A table of mean nearest-neighbour distance and surface energy for films that contain bismuth

For 11 films that contain bismuth I computed the mean nearest-neighbour distance and surface energy with PBEsol in VASP. The table gives the results.

| crystal | crystal structure | film | mean nearest-neighbour distance (Å) | surface energy (J/m²) |
|---|---|---|---|---|
| LaBi(001) | rock salt | 13.1 Å | 3.236 | 0.544 |
| La2BiSb(11-20) | R-3m | 6.9 Å | 3.195 | 1.048 |
| Na3Bi(110) | Fm-3m | 8.1 Å | 3.164 | 0.411 |
| ScBi(001) | rock salt | 18.0 Å | 2.940 | 0.574 |
| CaMg2Bi2(0001) | P-3m1 | 7.6 Å | 2.914 | 0.560 |
| TlBiTeSe(11-20) | R3m | 6.5 Å | 2.835 | 0.481 |
| PdBi(11-20) | NiAs type | 6.4 Å | 2.756 | 0.906 |
| Ga2InBiSb2(11-20) | P3m1 | 4.5 Å | 2.665 | 0.382 |
| Bi2Sb2Te3S3(010) | Cm | 8.3 Å | 2.622 | 0.308 |
| IrBi2(010) | P2_1/c | 3.4 Å | 2.614 | 0.846 |
| NiPdBi2(11-20) | P-3m1 | 4.2 Å | 2.580 | 0.681 |

The surface energy and the mean nearest-neighbour distance do not appear to be related in any clear way here. The largest mean nearest-neighbour distance I found is that of LaBi(001) (3.236 Å). The smallest mean nearest-neighbour distance is that of NiPdBi2(11-20) (2.580 Å).